Each of the 12 films with (11-20) faces in the table has its mean nearest-neighbour distance, band gap, surface energy and ionisation energy listed, as calculated with PBE in GPAW.

| crystal | crystal structure | film | mean nearest-neighbour distance (Å) | band gap (eV) | surface energy (J/m²) | ionisation energy (eV) |
|---|---|---|---|---|---|---|
| NaAuTe(11-20) | P6_3/mmc | 4.7 Å | 2.7620 | 0.5 | 0.2 | 3.578 |
| Al2InSb3(11-20) | P3m1 | 6.7 Å | 2.7114 | 0.2 | 0.5 | 4.826 |
| AlIn2As3(11-20) | P3m1 | 4.3 Å | 2.5263 | 1.7 | 0.4 | 5.285 |
| Ga3AlAs4(11-20) | P3m1 | 8.1 Å | 2.4615 | 1.4 | 0.5 | 5.274 |
| Al2AsP(11-20) | P3m1 | 15.7 Å | 2.3930 | 1.6 | 0.7 | 5.395 |
| BeSnAs2(11-20) | R3m | 4.0 Å | 2.3186 | 0.8 | 0.5 | 5.189 |
| NaLiAl2S4(11-20) | P3m1 | 7.7 Å | 2.2987 | 2.4 | 0.1 | 5.834 |
| Ga2BAs3(11-20) | P3m1 | 7.7 Å | 2.2655 | 0.8 | 0.4 | 4.977 |
| Ge4SnC(11-20) | P3m1 | 3.9 Å | 2.2455 | 0.3 | 0.3 | 4.509 |
| Cs2PtC2(11-20) | P-3m1 | 5.8 Å | 2.1585 | 0.5 | 0.1 | 1.185 |
| ZnO(11-20) | wurtzite | 9.9 Å | 1.9468 | 1.2 | 0.9 | 6.110 |
| Na2PtC2(11-20) | P-3m1 | 4.5 Å | 1.8912 | 0.8 | 0.4 | 2.979 |

There is a tendency for the ionisation energy to be higher in crystals whose band gap is larger. An exception appears with AlIn2As3(11-20) (band gap 1.7 eV, ionisation energy 5.285 eV) and ZnO(11-20) (band gap 1.2 eV, ionisation energy 6.110 eV): the crystal with the larger band gap, AlIn2As3(11-20), has the lower ionisation energy.